Calculated density of states near the Fermi level, defect formation energy and outward shift of the neighbours of point defects in crystals that contain nitrogen

We calculated the density of states near the Fermi level, defect formation energy and outward shift of the neighbours of 9 point defects in crystals that contain nitrogen with r2SCAN in VASP, and the table summarizes the results.

```
crystal,crystal structure,defect,DOS within 0.4 eV of the Fermi level (states/eV per atom),defect formation energy (eV),mean outward shift of neighbours (Å)
Hf3TiC2N2,R3m,"N-on-C antisite (next to 3 Hf and 3 Ti), cell of 32 atoms",0.3,-1.61,0.014
Hf2Ti2CN3,R3m,"Hf-on-Ti antisite (next to 6 N), cell of 32 atoms",0.3,-0.16,0.026
Hf4AlGaN2,P-6m2,"Ga-on-Al antisite, cell of 32 atoms",0.3,-0.11,-0.006
TaNbN2,Cm,"Ta-on-Nb antisite (site 2 of 2), cell of 24 atoms",0.1,0.06,-0.013
TiNbN2,I4_1/amd,"Nb-on-Ti antisite, cell of 32 atoms",0.5,1.65,0.054
Al2InPN2,P3m1,"P-on-N antisite (next to 1 Al), cell of 24 atoms",0.0,1.88,0.515
ZrHfTiN3,P2/m,"Ti vacancy (site 1 of 2), cell of 23 atoms",0.3,3.09,0.107
Hf8N5,P-4m2,"N vacancy (site 4 of 4), cell of 25 atoms",0.4,3.46,0.040
Zr2HfTiN4,Pmm2,"N vacancy (site 1 of 4), cell of 31 atoms",0.4,3.61,0.056
```

Crystals with a higher defect formation energy mostly have a larger outward shift of the neighbours as well, though this is a tendency and not a strict rule. Compare the Ta-on-Nb antisite in TaNbN2 with the N-on-C antisite in Hf3TiC2N2. Although the Ta-on-Nb antisite in TaNbN2 has the higher defect formation energy (0.06 eV versus -1.61 eV), its outward shift of the neighbours of -0.013 Å is smaller than the 0.014 Å of the N-on-C antisite in Hf3TiC2N2. The same kind of deviation appears when the N vacancy in Hf8N5 is compared with the P-on-N antisite in Al2InPN2. The defect formation energy is higher for the N vacancy in Hf8N5 than for the P-on-N antisite in Al2InPN2, at 3.46 eV and 1.88 eV respectively, whereas the outward shift of the neighbours is smaller for the N vacancy in Hf8N5 than for the P-on-N antisite in Al2InPN2, at 0.040 Å against 0.515 Å. Each defect is neutral, and its energy is taken relative to the pure elements with which atoms are exchanged.